Table: maximum atomic spin moment and defect formation energy of point defects in crystals that contain lithium

The 12 point defects in crystals that contain lithium in the following table were each treated with PBEsol in the unnamed plane-wave code, and the table shows the calculated maximum atomic spin moment and defect formation energy.

| crystal | crystal structure | defect | max. spin moment of an atom (μB) | defect formation energy (eV) |
|---|---|---|---|---|
| LiNiP2O7 | C2 | O vacancy (site 2 of 4), cell of 32 atoms | 1.67 | 1.34 |
| LiLa2FeO6 | R-3 | O interstitial, cell of 41 atoms | 2.22 | 1.73 |
| LiCoO2 | R-3m | Co vacancy, cell of 27 atoms | 0.34 | 2.21 |
| Li2CrO4 | Cmcm | O vacancy (2-fold site), cell of 27 atoms | 0.94 | 3.27 |
| LiHS | Ama2 | Li vacancy, cell of 47 atoms | 0.08 | 3.68 |
| Li2FeCl4 | Cmmm | Cl-on-Li antisite, cell of 28 atoms | 3.61 | 3.79 |
| LiMnAs | P4/nmm | Li-on-As antisite, cell of 24 atoms | 3.35 | 3.99 |
| LiCr3O8 | Pnnm | Cr vacancy (4-fold site), cell of 47 atoms | 2.03 | 7.39 |
| LiAlO2 | R-3m | Al vacancy, cell of 63 atoms | 0.30 | 11.99 |
| KLi4NbO5 | P-1 | Li-on-Nb antisite, cell of 44 atoms | 0.68 | 12.40 |
| Na3LiAl4O8 | C2 | Al vacancy (site 1 of 3), cell of 31 atoms | 0.50 | 12.61 |
| Li2TaNbO6 | R3 | Nb vacancy, cell of 39 atoms | 0.85 | 17.84 |

The maximum atomic spin moment and the defect formation energy do not appear to be related in any clear way for these crystals.

All defects are neutral, and their energies refer to atoms exchanged with the pure elements.